Computed Poisson's ratio, bulk modulus, formation energy and lattice parameter a for crystals of space group Pmm2 that contain phosphorus

Here we look at 13 crystals of space group Pmm2 that contain phosphorus. For each one, PET-OMat-S calculations in UPET 0.3.1 gave the Poisson's ratio, bulk modulus, formation energy and lattice parameter a shown in the table.

```
crystal,Poisson's ratio,bulk modulus (GPa),formation energy (eV/atom),a (Å)
Ta3VP4,0.24,189.70,-0.8641,3.2710
TaVMo2P4,0.23,190.52,-0.7563,3.2198
AlGa3P3N,0.24,90.50,-0.4274,3.7023
Ga5InP6,0.25,72.04,-0.3789,3.9438
Al6Sb3AsP2,0.26,59.73,-0.3159,4.1680
Al6Sb3As2P,0.26,57.90,-0.3015,4.1992
Ga3InSbP3,0.26,59.25,-0.2581,4.0266
Al6Sb5P,0.26,52.10,-0.2008,4.3176
Ga6Sb5P,0.24,47.24,-0.1618,4.3154
TaGaCd2P4,0.37,62.43,-0.1282,4.0195
AlGaBiP,0.26,52.61,-0.1180,4.2175
In6Sb5P,0.28,39.47,-0.1153,4.6138
ZnSnSbP,0.28,48.64,-0.0759,4.2988
```

Crystals with a higher bulk modulus mostly have a lower formation energy. One pair that goes against it is TaGaCd2P4 (bulk modulus 62.43 GPa, formation energy -0.1282 eV/atom) and Al6Sb3As2P (bulk modulus 57.90 GPa, formation energy -0.3015 eV/atom). TaGaCd2P4 has the higher bulk modulus, yet its formation energy is higher. Take one more pair, AlGaBiP and Ga6Sb5P. The bulk modulus is 52.61 GPa for AlGaBiP and 47.24 GPa for Ga6Sb5P, so AlGaBiP has the higher bulk modulus. Still, the formation energy of AlGaBiP (-0.1180 eV/atom) is higher than that of Ga6Sb5P (-0.1618 eV/atom).